### Computed minimum direct gap and volume per atom across crystals of space group P4/mmm

The table below lists the minimum direct gap and volume per atom of 17 crystals of space group P4/mmm, all calculated with PBEsol in VASP 6.6.1.

```
crystal,minimum direct gap (eV),volume per atom (Å³)
Sc2InN3,0.260,11.692
CsCd4P3,0.433,25.229
Lu8Te3SO8,1.198,16.848
RbIBr2,1.239,55.508
CsRbPb2Br6,1.420,40.289
Hf3TiO8,1.451,10.214
K2LiBiCl6,1.504,29.733
Ba2Ti3SnO9,1.514,12.395
Cs2PdCl4,1.752,35.941
Cs2CdPbBr6,1.852,36.879
BaZrSeO2,1.907,19.395
KLuSn2O6,2.167,12.889
Mg2SeS,2.214,18.807
NaHf2BiO6,2.564,13.411
ZrAl2PbO6,2.643,10.137
Ca2HfGeO6,2.764,12.050
KBaI2Br,3.383,54.067
```

Of all crystals in the table, KBaI2Br has the largest minimum direct gap (3.383 eV) and Sc2InN3 the smallest minimum direct gap (0.260 eV). There is no clear pattern linking the volume per atom to the minimum direct gap in this table.